### Computed change in volume per atom, distance to the site's neighbours and density of states near the Fermi level, point defects in crystals that contain aluminium

This data set lists the change in volume per atom, distance to the site's neighbours and density of states near the Fermi level of 13 point defects in crystals that contain aluminium. All values were calculated with r2SCAN in VASP 6.6.1.

| crystal | crystal structure | defect | change in volume (%) | mean distance to neighbours (Å) | DOS within 0.4 eV of the Fermi level (states/eV per atom) |
|---|---|---|---|---|---|
| Nb2AlC | R-3m | 25% Ga | -0.3 | 3.012 | 0.5 |
| AlIn3PN3 | P3m1 | Pb-doped, cell of 32 atoms | 1.6 | 2.320 | 0.1 |
| ZrAl3 | I4/mmm | 4.17% Hg | 1.2 | 2.950 | 0.3 |
| Nb4AlC3 | P6_3/mmc | 16.7% Ga | -0.1 | 3.010 | 0.3 |
| TaAlCo2 | Heusler | Cd-doped, cell of 32 atoms | 1.0 | 2.645 | 0.3 |
| CaAl2 | cubic Laves | Ge-doped, cell of 24 atoms | -0.6 | 2.857 | 0.4 |
| Al4RuMo | Cmmm | Si-doped, cell of 36 atoms | -0.4 | 2.827 | 0.8 |
| V2AlO4 | Imma | Ti-doped, cell of 28 atoms | 0.6 | 2.042 | 0.2 |
| AlAg | P3m1 | Au-doped, cell of 32 atoms | 0.0 | 2.912 | 0.3 |
| Al3Pt2 | P-3m1 | Ga-doped, cell of 30 atoms | 0.1 | 2.811 | 0.2 |
| Al4CoNi3 | Pmmm | 16.7% Ag | 5.2 | 2.567 | 0.4 |
| NbAlRu2 | Heusler | Pb-doped, cell of 32 atoms | 1.7 | 2.750 | 0.4 |
| AlGa2PN2 | P3m1 | 25% Ge | 2.5 | 2.011 | 0.1 |

There is a broad tendency for a larger change in volume per atom to go with a smaller distance to the site's neighbours. The trend does not hold for Pb-doped NbAlRu2 and Ti-doped V2AlO4. Although Pb-doped NbAlRu2 has the larger change in volume per atom of the two (1.7 % versus 0.6 %), its distance to the site's neighbours of 2.750 Å is larger than that of Ti-doped V2AlO4 (2.042 Å). Al4CoNi3 with 16.7% Ag has the largest change in volume per atom of all entries, at 5.2 %. At the other end is Ge-doped CaAl2, with -0.6 %.